**Table of Debye temperature, basal-plane phonon-limited resistivity at 300 K and elastic constant C12 for crystals that contain carbon**

Using the unnamed code at the PBEsol level, we calculated the Debye temperature, basal-plane phonon-limited resistivity at 300 K and elastic constant C12 of 13 crystals that contain carbon. The results are tabulated below.

```
crystal           elastic Debye temperature (K)  basal-plane phonon-limited resistivity at 300 K (μΩ cm)  C12 (GPa)
Nb4WC2N3 (P-6m2)                         699.56                                                     19.8      245.5
TaMoC2 (P-6)                             510.86                                                     74.8      225.0
Ta3VCN3 (P3m1)                           626.89                                                     18.8      206.5
WMoC (R3m)                               473.55                                                     10.7      187.9
Ti3C2N (I4/mmm)                          975.55                                                     14.4      166.4
VWC2 (P-3m1)                             693.90                                                     28.6      150.3
Ta2NbVC2 (P3m1)                          465.60                                                     30.9      149.3
HfNb2C3 (P-3m1)                          681.34                                                     21.4      137.9
Zr2VC3 (P-3m1)                           764.84                                                     75.0      135.4
Ti3VC4 (I4/mmm)                          963.97                                                     27.8      126.9
GaMo2C (R3m)                             522.75                                                     13.6      107.3
V2GaC (R-3m)                             565.16                                                     19.9       92.4
V2SnC (P6_3/mmc)                         469.90                                                     20.1       59.4
```

There is no obvious connection between the elastic constant C12 and the basal-plane phonon-limited resistivity at 300 K of these crystals. For HfNb2C3, the elastic constant C12 is 137.9 GPa and the basal-plane phonon-limited resistivity at 300 K 21.4 μΩ cm. For Zr2VC3, the figures are 135.4 GPa and 75.0 μΩ cm, so a similar elastic constant C12 comes with a clearly different basal-plane phonon-limited resistivity at 300 K. At 75.0 μΩ cm, the basal-plane phonon-limited resistivity at 300 K of Zr2VC3 is the highest in the set. At the other end, WMoC has a basal-plane phonon-limited resistivity at 300 K of 10.7 μΩ cm.